**Calculated defect formation energy, maximum shift of a host atom and outward shift of the neighbours of point defects in crystals that contain tellurium**

The values in the table were not taken from experiment but calculated with PBE+D3(BJ) in VASP: they gave the defect formation energy, maximum shift of a host atom and outward shift of the neighbours of 7 point defects in crystals that contain tellurium.

\begin{tabular}{lrrrrr}
\hline
crystal & crystal structure & defect & defect formation energy (eV) & max. shift of a host atom (Å) & mean outward shift of neighbours (Å) \\
\hline
BiSb3Te4Se2 & R3m & Bi-on-Sb antisite (site 2 of 3), cell of 30 atoms & -0.3 & 0.1 & 0.05 \\
Pt3TeSe2S3 & Cm & Se-on-S antisite (site 1 of 3), cell of 27 atoms & 0.1 & 0.0 & 0.03 \\
ZrTeSe & P-6m2 & Te-on-Se antisite, cell of 24 atoms & 0.6 & 0.1 & 0.10 \\
Sn2TeS3 & P3m1 & Sn-on-S antisite (site 2 of 3), cell of 24 atoms & 1.0 & 0.3 & -0.03 \\
BiSb3Te6 & R3m & Te vacancy (site 5 of 6), cell of 29 atoms & 1.6 & 0.2 & -0.15 \\
TiSnTe2S2 & P3m1 & Te vacancy (next to 3 Ti), cell of 23 atoms & 2.3 & 0.2 & 0.15 \\
W3MoTe8 & Pm & Te vacancy (site 3 of 8), cell of 23 atoms & 3.1 & 0.3 & -0.06 \\
\hline
\end{tabular}

The defect formation energy was highest for the Te vacancy in W3MoTe8 and lowest for the Bi-on-Sb antisite in BiSb3Te4Se2, with values of 3.1 eV and -0.3 eV. On the whole, the maximum shift of a host atom was larger where the defect formation energy was higher. For the Te vacancy in TiSnTe2S2 compared with the Sn-on-S antisite in Sn2TeS3, the tendency was reversed. The defect formation energy was 2.3 eV against 1.0 eV, while the maximum shift of a host atom was 0.2 Å against 0.3 Å, so the Te vacancy in TiSnTe2S2 had the higher defect formation energy and still the smaller maximum shift of a host atom.